### Calculated gap between filled and empty levels, substitution energy and distance to the site's neighbours for point defects in crystals that contain strontium

This table holds calculated values of gap between filled and empty levels, substitution energy and distance to the site's neighbours for 18 point defects in crystals that contain strontium. The calculations used r2SCAN+rVV10 and were run in the unnamed plane-wave code.

| crystal | crystal structure | defect | gap between filled and empty levels (eV) | substitution energy (eV) | mean distance to neighbours (Å) |
|---|---|---|---|---|---|
| SrSc2O4 | Cmcm | Lu-doped, cell of 42 atoms | 3.229 | 0.165 | 2.2137 |
| SrHfO3 | I4/mcm | Zr-doped, cell of 40 atoms | 4.634 | 0.308 | 2.0839 |
| SrC2 | I4/mmm | Ba-doped, cell of 24 atoms | 1.902 | 0.367 | 3.0010 |
| SrAgBiSe3 | P2_1/m | Sn-doped, cell of 24 atoms | 0.000 | 0.440 | 2.8844 |
| BaSr2Ti3O9 | P-3m1 | Sc-doped, cell of 30 atoms | 0.000 | 1.732 | 2.0608 |
| SrCuAs | P6_3/mmc | Pb-doped, cell of 24 atoms | 0.000 | 1.832 | 2.7724 |
| Sr3V2O8 | R-3m | Hf-doped, cell of 26 atoms | 0.079 | 2.325 | 1.9116 |
| Sr2SnO4 | Cmce | In-doped, cell of 28 atoms | 0.000 | 2.685 | 2.1101 |
| SrYCuSe3 | Cmcm | Pb-doped, cell of 36 atoms | 0.000 | 3.126 | 2.8940 |
| BaSrTi2O6 | R3m | Cl-doped, cell of 30 atoms | 0.000 | 3.216 | 2.4408 |
| Sr4SnO6 | R-3c | Bi-doped, cell of 44 atoms | 0.456 | 3.256 | 2.2424 |
| SrHBr | P4/nmm | Te-doped, cell of 48 atoms | 0.705 | 3.314 | 3.2538 |
| SrAlGaS4 | P4/nbm | Sn-doped, cell of 28 atoms | 0.448 | 3.744 | 2.5402 |
| SrLu2O4 | Cmcm | In-doped, cell of 28 atoms | 0.413 | 4.845 | 2.5871 |
| SrBi2O4 | C2/m | P-doped, cell of 28 atoms | 0.781 | 4.944 | 2.5219 |
| Sr3Ti2O7 | I4/mmm | P-doped, cell of 48 atoms | 0.774 | 8.166 | 2.3324 |
| SrTiO3 | cubic perovskite | Ni-doped, cell of 40 atoms | 0.636 | 8.236 | 1.8933 |
| Sr2NbAlO6 | Fm-3m | Pb-doped, cell of 40 atoms | 0.000 | 9.210 | 2.1692 |

Knowing the substitution energy of a crystal here says little about its gap between filled and empty levels. The pure elements serve as the source and sink of atoms for the defect energies, and the defects carry no charge.